For 6 films with (001) faces that contain sulfur, the surface energy, density of states near the Fermi level and mean nearest-neighbour distance were calculated with PBEsol using Quantum ESPRESSO, and the values are given below.

| crystal | crystal structure | film | surface energy (J/m²) | DOS within 0.2 eV of the Fermi level (states/eV per atom) | mean nearest-neighbour distance (Å) |
|---|---|---|---|---|---|
| NbPS(001) | Immm | 11.9 Å | 1.398 | 0.32 | 2.4356 |
| IrS2(001) | Pa-3 | 11.3 Å | 0.723 | 0.36 | 2.3043 |
| YS(001) | rock salt | 13.6 Å | 0.676 | 0.40 | 2.6808 |
| Cr3S4(001) | C2/m | 15.5 Å | 1.536 | 0.52 | 2.2896 |
| CuS2(001) | Pa-3 | 8.6 Å | 0.338 | 0.63 | 2.1464 |
| S(001) | Pm-3m | 5.1 Å | 0.329 | 0.68 | 2.5390 |

The lowest density of states near the Fermi level was calculated for NbPS(001) and the highest for S(001), with values of 0.32 states/eV per atom and 0.68 states/eV per atom respectively. Where the surface energy is higher, the density of states near the Fermi level is mostly lower. This tendency is not followed by Cr3S4(001) and IrS2(001). Although Cr3S4(001) has the higher surface energy (1.536 J/m², compared with 0.723 J/m² for IrS2(001)), its density of states near the Fermi level of 0.52 states/eV per atom is higher than the 0.36 states/eV per atom of IrS2(001).